Calculated values of density of states near the Fermi level and surface energy for films with (110) faces

The density of states near the Fermi level and surface energy of 15 films with (110) faces are listed in the table below. All values were calculated with r2SCAN in VASP.

```
crystal       crystal structure    film  DOS within 0.2 eV of the Fermi level (states/eV per atom)  surface energy (J/m²)
HfTiCN(110)              P4/mmm   6.6 Å                                                       0.29                   1.70
Al2CuIr(110)               Cmme   8.6 Å                                                       0.35                   1.77
IrRuSi2(110)             P4/mmm  14.8 Å                                                       0.42                   0.58
GaSnTe2(110)             P4/mmm   6.1 Å                                                       0.47                   0.14
TiSi(110)                  Pnma   9.5 Å                                                       0.50                   1.90
HfTiN2(110)              P4/mmm   4.4 Å                                                       0.52                   1.58
MoAs2(110)                 C2/m  12.1 Å                                                       0.55                   1.11
RuO2(110)                rutile   6.3 Å                                                       0.77                   1.42
TiNbCu2(110)               P4mm   8.8 Å                                                       0.83                   2.08
Pd8Mo(110)               I4/mmm  17.4 Å                                                       0.84                   1.58
HfAl(110)                  Cmcm   6.2 Å                                                       1.06                   2.29
Ru(110)                     fcc  12.0 Å                                                       1.11                   2.92
Ta(110)                     bcc   9.3 Å                                                       1.23                   2.51
LiSc2Pt(110)            Heusler   4.6 Å                                                       1.28                   1.27
PaSO(110)          half-Heusler   8.4 Å                                                       1.66                  -0.74
```

Values of the surface energy range from -0.74 J/m² for PaSO(110) to 2.92 J/m² for Ru(110). The surface energy and the density of states near the Fermi level do not appear to be related in any systematic way here.